For 10 crystals of space group P3m1 I computed the product of resistivity and mean free path, volume per atom and Fermi velocity using PBEsol as implemented in the unnamed code. The values are collected below.

| crystal | resistivity × mean free path (×10⁻¹⁶ Ω m²) | volume per atom (Å³) | mean Fermi velocity (×10⁵ m/s) |
|---|---|---|---|
| CuAgRu | 6.679 | 13.8 | 3.94 |
| TiTaC | 7.991 | 13.1 | 2.70 |
| AgRh | 8.159 | 15.0 | 3.39 |
| Cu2AuSn | 8.248 | 16.4 | 9.21 |
| Nb2CN | 8.965 | 13.4 | 3.66 |
| HfRuN | 9.443 | 13.1 | 3.72 |
| TiAl2Rh | 9.925 | 15.2 | 2.08 |
| InAuPd2 | 10.804 | 16.8 | 5.32 |
| Ti2AlRu | 11.804 | 15.4 | 2.65 |
| WSiC2 | 17.239 | 11.5 | 4.70 |

The largest product of resistivity and mean free path here belongs to WSiC2, at 17.239 ×10⁻¹⁶ Ω m². At the other end is CuAgRu, with 6.679 ×10⁻¹⁶ Ω m². In this set the product of resistivity and mean free path does not follow the volume per atom in any clear way.